Below are calculated lattice parameter b, volume per atom and formation energy for 10 crystals of space group Ima2 that contain nitrogen. The calculations used PET-MAD-S 1.6 and ran in UPET. The mean atomic mass is simply worked out from the chemical formula, not from the calculations.

```
crystal     b (Å)  volume per atom (Å³)  mean atomic mass (u)  formation energy (eV/atom)
B2PN       5.8913                 8.851                 16.65                      −0.340
GaInN2     6.7358                13.412                 53.14                      −0.330
ZnSiN2     7.0475                11.715                 30.37                      −0.580
ZnGeN2     7.4011                13.383                 41.51                       0.087
AlIn3P2N2  7.5023                18.901                 57.68                      −0.293
ZnSnN2     8.1587                16.888                 53.03                       0.302
ZrSnN2     8.1965                17.245                 59.49                      −0.832
MgZrN2     8.2494                17.518                 35.89                      −1.088
ZrZnN2     8.2895                17.828                 46.15                      −0.711
RbYCdN2    8.7043                24.517                 62.96                      −0.392
```

At the top for lattice parameter b stands RbYCdN2, with 8.7043 Å. At the bottom stands B2PN, with 5.8913 Å. In most cases, the crystal with the larger volume per atom also has the larger lattice parameter b. The tendency does not hold for AlIn3P2N2 and ZrSnN2. With 18.901 Å³ against 17.245 Å³, AlIn3P2N2 has the larger volume per atom, but with 7.5023 Å against 8.1965 Å, its lattice parameter b is smaller. The lattice parameter b climbs steadily in the series ZnSiN2 7.0475 Å, ZnGeN2 7.4011 Å, ZnSnN2 8.1587 Å. Each step replaces one element with the next one down the same group. On average, the lattice parameter b is 8.2451 Å for the 3 crystals that contain zirconium, and 7.3487 Å for the others.